## Formation energy and band gap for a set of crystals of space group I-4m2

The table below lists the formation energy and band gap of 7 crystals of space group I-4m2, calculated with r2SCAN in GPAW 26.7.0. The mean atomic mass in the table is not a result of the calculations. It follows directly from the formula.

```
crystal      formation energy (eV/atom)  band gap (eV)  mean atomic mass (u)
KInF4                           −2.7365          4.871                  38.3
Y2GeTe4                         −1.1258          0.672                 108.7
AlIn2Sb2As                      −0.2958          0.500                  95.8
GaIn2As3                        −0.3929          0.224                  87.4
InPbBiTe4                       −0.2354          0.000                 148.8
GeBi2Te2Se2                     −0.1185          0.000                 129.1
GeBi2Te4                        −0.0537          0.000                 143.0
```

On the whole, the formation energy tends to be lower where the band gap is larger. This does not hold for AlIn2Sb2As and GaIn2As3. Although AlIn2Sb2As has a larger band gap, 0.500 eV against 0.224 eV, its formation energy of −0.2958 eV/atom is higher than the −0.3929 eV/atom of GaIn2As3.